**Crystals of two elements compared by Fermi velocity and mean nearest-neighbour distance**

Listed are 11 crystals of two elements together with their Fermi velocity and mean nearest-neighbour distance. The values were calculated in Quantum ESPRESSO 7.5 with vdW-DF3-opt2. No calculation enters the mean atomic mass, which is determined by the formula of each crystal.

```
crystal           mean Fermi velocity (×10⁵ m/s)  mean atomic mass (u)  mean nearest-neighbour distance (Å)
AgAu3 (I4/mmm)                              12.1                 174.7                                2.901
PtMo (Pmma)                                  3.7                 145.5                                2.736
TaAl3 (I4/mmm)                               3.2                  65.5                                2.725
AlRu (CsCl type)                             5.5                  64.0                                2.588
CoGe2 (I4/mmm)                               5.0                  68.1                                2.533
VGa (Cmcm)                                   2.9                  60.3                                2.516
GaCo (CsCl type)                             2.6                  64.3                                2.470
BP (NiAs type)                              10.5                  20.9                                2.184
MoB (Cmcm)                                   5.8                  53.4                                2.080
MgB2 (P6/mmm)                                8.4                  15.3                                2.011
VB (Cmcm)                                    4.0                  30.9                                2.006
```

The highest Fermi velocity in the table belongs to AgAu3 (12.1 ×10⁵ m/s), the lowest to GaCo (2.6 ×10⁵ m/s). For this set of crystals, knowing the mean atomic mass gives little indication of the Fermi velocity.